**Calculated densities of states near the Fermi level of crystals that contain vanadium**

Listed below are 10 crystals that contain vanadium together with their densities of states near the Fermi level, as calculated with PBE in CP2K. These calculations start from structures previously relaxed with PBEsol. The mean atomic mass is included for reference. It comes from the formula, not from the calculations.

```
crystal  structure  mean atomic mass (u)  DOS within 0.2 eV of the Fermi level (states/eV per atom)
VO2       P4_2/mnm                  27.6                                                      0.461
V6FePd        Pm-3                  58.5                                                      0.804
VAlS3          R32                  34.8                                                      0.507
V4Ni4N        Imm2                  50.3                                                      1.133
TaVH            Cm                  77.6                                                      0.622
V2O3          R-3c                  30.0                                                      0.846
V6AlGe        Pm-3                  50.7                                                      1.740
VP       NiAs type                  41.0                                                      0.602
ZrVSe4      P4/mmm                  76.3                                                      0.352
V3Ir         Pm-3n                  86.3                                                      0.689
```

The density of states near the Fermi level is highest for V6AlGe (1.740 states/eV per atom) and lowest for ZrVSe4 (0.352 states/eV per atom). In this table, the density of states near the Fermi level and the mean atomic mass show no clear relation to each other.